# Results for sheets that contain hydrogen: band gap, layer spacing and electron affinity

This section reports calculated band gap, layer spacing and electron affinity for 7 sheets that contain hydrogen. All values were obtained with r2SCAN+rVV10 as implemented in VASP 6.6.1.

| crystal | form | band gap (eV) | layer spacing (Å) | electron affinity (eV) |
|---|---|---|---|---|
| FeH2O2 | 3 layers | 0.24 | 4.47 | 0.993 |
| GeH | 2 layers | 1.46 | 5.02 | 3.553 |
| NiH2O2 | 2 layers | 1.91 | 4.47 | 0.919 |
| SiH | 4 layers | 2.28 | 4.98 | 3.019 |
| CdH2O2 | 4 layers | 2.34 | 4.60 | 2.143 |
| SnPHO3 | 2 layers | 3.98 | 6.08 | 2.210 |
| MgH2O2 | 2 layers | 4.02 | 4.60 | 0.654 |

The largest electron affinity in the table belongs to GeH (3.553 eV), the smallest to MgH2O2 (0.654 eV). There is a general tendency for the electron affinity to be larger in crystals with a larger layer spacing. One departure from the trend concerns MgH2O2 and FeH2O2. With a layer spacing of 4.60 Å, MgH2O2 lies above FeH2O2 at 4.47 Å, but its electron affinity, 0.654 eV, is smaller than that of FeH2O2, 0.993 eV.